Below are calculated values for 6 point defects in crystals that contain tin. The table gives the change in volume per atom, distance to the site's neighbours and density of states near the Fermi level, computed with PBE in the unnamed plane-wave code.

| crystal | crystal structure | defect | change in volume (%) | mean distance to neighbours (Å) | DOS within 0.4 eV of the Fermi level (states/eV per atom) |
|---|---|---|---|---|---|
| Si2GeSn | P3m1 | 12.5% Ga | 0.41 | 2.508 | 0.142 |
| Si3Ge5Sn2 | R3m | Sb-doped, cell of 30 atoms | 0.50 | 2.717 | 0.160 |
| Zn3Sn | Pmmn | 4.17% Ga | 0.58 | 2.891 | 0.359 |
| CuAgAu3Sn3 | Pm | 8.33% Cd | 0.62 | 2.910 | 0.409 |
| SiGe4Sn3 | P-43m | Sb-doped, cell of 32 atoms | 0.97 | 2.718 | 0.139 |
| SiGe2Sn | Pm | 16.7% Sb | 4.76 | 2.831 | 0.255 |

The largest distance to the site's neighbours belongs to CuAgAu3Sn3 with 8.33% Cd, at 2.910 Å. The smallest belongs to Si2GeSn with 12.5% Ga, at 2.508 Å. The density of states near the Fermi level and the distance to the site's neighbours tend to rise together. A higher density of states near the Fermi level usually comes with a larger distance to the site's neighbours. An exception to the trend: Si2GeSn with 12.5% Ga has a higher density of states near the Fermi level than Sb-doped SiGe4Sn3 (0.142 states/eV per atom against 0.139 states/eV per atom), but a smaller distance to the site's neighbours (2.508 Å against 2.718 Å).